# Calculated lattice parameter c, lattice parameter b, mean nearest-neighbour distance and density for crystals of space group Aem2 that contain selenium

The lattice parameter c, lattice parameter b, mean nearest-neighbour distance and density in this table come from PET-MAD-S 1.6 calculations in UPET and cover 9 crystals of space group Aem2 that contain selenium. These calculations say nothing about whether every crystal listed here can actually be made, and some are known only on paper.

| crystal | c (Å) | b (Å) | mean nearest-neighbour distance (Å) | density (g/cm³) |
|---|---|---|---|---|
| CuAg2AsSe4 | 10.59 | 9.062 | 2.420 | 5.720 |
| MgZnCdHgSe4 | 11.95 | 8.469 | 2.528 | 5.573 |
| ZnCu2GeSe4 | 11.11 | 7.932 | 2.404 | 5.518 |
| In2CdSe4 | 11.67 | 8.378 | 2.592 | 5.323 |
| CdCu2SiSe4 | 11.23 | 8.155 | 2.360 | 5.299 |
| ZnIn2Se4 | 11.62 | 8.133 | 2.524 | 5.287 |
| CdAg2SnSe2S2 | 11.60 | 8.613 | 2.492 | 5.228 |
| MgZnSnSe4 | 11.22 | 8.209 | 2.501 | 4.573 |
| CaZnSnSe4 | 9.22 | 8.532 | 2.546 | 4.522 |

Between mean nearest-neighbour distance and lattice parameter b there is no clear pattern in this table.